Comparing density of states near the Fermi level and maximum atomic spin moment across films with (100) faces

All of the numbers in the following table come from calculations with PW91, run in FLEUR. They give the density of states near the Fermi level and maximum atomic spin moment of 7 films with (100) faces. It is important to know that the atomic positions and cell shapes came from an earlier relaxation with PBEsol.

```
crystal        crystal structure                    film  DOS within 0.2 eV of the Fermi level (states/eV per atom)  max. spin moment of an atom (μB)
Mn3CuAs2(100)                  –  7 Å, Cu at the surface                                                       0.67                             3.142
Mn2As(100)                     –  7 Å, Mn at the surface                                                       0.71                             2.902
Mn3FeAs2(100)                  –  7 Å, Fe at the surface                                                       0.81                             3.188
Co2Pd(100)                  Immm                   6.5 Å                                                       1.03                             1.999
Fe2Ni3(100)                    –  7 Å, Fe at the surface                                                       1.03                             2.847
FeNi3(100)                  Pmmn                   8.0 Å                                                       1.04                             2.887
FeNi3Pt(100)                   –  7 Å, Pt at the surface                                                       1.13                             2.662
```

In most cases, the crystal with the higher density of states near the Fermi level of a pair is also the one whose maximum atomic spin moment is smaller, so one property tends to fall as the other rises. We should not expect the rule to hold for every pair. For FeNi3(100) and Co2Pd(100), the density of states near the Fermi level values are 1.04 states/eV per atom and 1.03 states/eV per atom, so FeNi3(100) has the higher one, but the maximum atomic spin moment values are 2.887 μB and 1.999 μB, and the maximum atomic spin moment of FeNi3(100) is larger. Looking only at the density of states near the Fermi level, we could hardly tell Co2Pd(100) (1.03 states/eV per atom) from FeNi3(100) (1.04 states/eV per atom). Their maximum atomic spin moment, on the other hand, is clearly different, with 1.999 μB and 2.887 μB.